**Computed volume per atom and formation energy for crystals of space group Cm that contain chlorine**

Calculated volume per atom and formation energy (method PET-MAD-S 1.6+D3(BJ), code UPET) are tabulated for 11 crystals of space group Cm that contain chlorine. No calculation is involved in the mean atomic mass. It is fixed by the formula.

```
crystal	mean atomic mass (u)	volume per atom (Å³)	formation energy (eV/atom)
ICl3F12	29	15.2	-0.911
VInN2Cl2	44	19.0	-0.778
GaCuBr2Cl2	61	22.6	-0.926
AlCuBr2Cl2	54	22.9	-1.193
AsPN2Cl4	34	23.5	-0.478
ScCuBr2Cl2	57	24.1	-1.683
CdBrCl	76	26.9	-1.329
Nb2Br5Cl3	69	27.5	-1.382
Cd3Br5Cl	86	28.2	-1.270
Nb2Br7Cl	78	28.5	-1.307
CsGeBr2Cl	80	33.9	-1.479
```

- In the table, ICl3F12 has the smallest volume per atom, 15.2 Å³, and CsGeBr2Cl the largest, 33.9 Å³.
- A larger volume per atom mostly goes with a higher mean atomic mass.
- Compare AsPN2Cl4 and GaCuBr2Cl2: volume per atom 23.5 Å³ and 22.6 Å³, mean atomic mass 34 u and 61 u. Despite the larger volume per atom, AsPN2Cl4 has the lower mean atomic mass.
- Crystals that contain bromine, 8 in total, average 26.8 Å³ in volume per atom. The remaining crystals average 19.2 Å³.